Table of lattice parameter b and volume per atom for crystals of space group Pna2_1

The table lists the lattice parameter b and volume per atom of 13 crystals of space group Pna2_1, all calculated with PET-OMAD-S in UPET.

| crystal | b (Å) | volume per atom (Å³) |
|---|---|---|
| NaGaO2 | 7.194 | 13.3 |
| ZnSiN2 | 6.248 | 10.3 |
| ZnGeN2 | 6.414 | 11.3 |
| ZnSnN2 | 6.725 | 13.4 |
| LiGaO2 | 6.364 | 10.8 |
| ScInN2 | 7.047 | 14.8 |
| BeSiN2 | 5.743 | 8.3 |
| MgSiP2 | 8.039 | 20.9 |
| MgSiN2 | 6.477 | 10.7 |
| LiInSe2 | 8.409 | 25.9 |
| ScGaN2 | 6.783 | 12.6 |
| ScBN2 | 6.389 | 9.0 |
| InAlN2 | 6.642 | 12.7 |

The volume per atom ranges from 8.3 Å³ for BeSiN2 to 25.9 Å³ for LiInSe2. In general, the volume per atom is larger where the lattice parameter b is larger, though not in every case. The tendency does not hold for NaGaO2 and ZnSnN2. The lattice parameter b of NaGaO2 is larger (7.194 Å against 6.725 Å), but its volume per atom is smaller (13.3 Å³ against 13.4 Å³). Changing one element down its group gives the series ZnSiN2 10.3 Å³, ZnGeN2 11.3 Å³, ZnSnN2 13.4 Å³, in which the volume per atom rises at each step. The 9 crystals that contain nitrogen have a mean volume per atom of 11.5 Å³, the others one of 17.7 Å³.